Take 10 films that contain oxygen. Their band gap and ionisation energy were worked out with PBEsol in GPAW, and that is what the table shows. All crystal structures had been relaxed with HSE06 before these calculations were run.

\begin{tabular}{lrrrr}
\hline
crystal & crystal structure & film & band gap (eV) & ionisation energy (eV) \\
\hline
YTaO4(110) & C2/c & 4.7 Å & 4.357 & 6.4 \\
TeO2(100) & P4\_12\_12 & 9.7 Å & 2.805 & 5.3 \\
HfGeO4(101) & I4\_1/a & 13.2 Å & 3.416 & 6.2 \\
HfO2(110) & P2\_1/c & 10.8 Å & 3.889 & 6.0 \\
GaHO2(010) & Pnma & 7.4 Å & 2.594 & 6.7 \\
BeO(101) & P4\_2/mnm & 11.6 Å & 6.072 & 7.0 \\
Li2O(311) & antifluorite & 13.8 Å & 2.983 & 4.2 \\
TiO2(101) & I4\_1/amd & 14.0 Å & 2.306 & 7.5 \\
SrTa2O6(11-20) & P-31m & 5.3 Å & 4.247 & 6.6 \\
ScVO4(101) & I4\_1/a & 13.2 Å & 2.560 & 6.6 \\
\hline
\end{tabular}

If you run down the column, BeO(101) has the largest band gap at 6.072 eV, and TiO2(101) has the smallest at 2.306 eV. Knowing the band gap of a crystal here doesn't tell you much about its ionisation energy, since the two aren't related in any obvious way.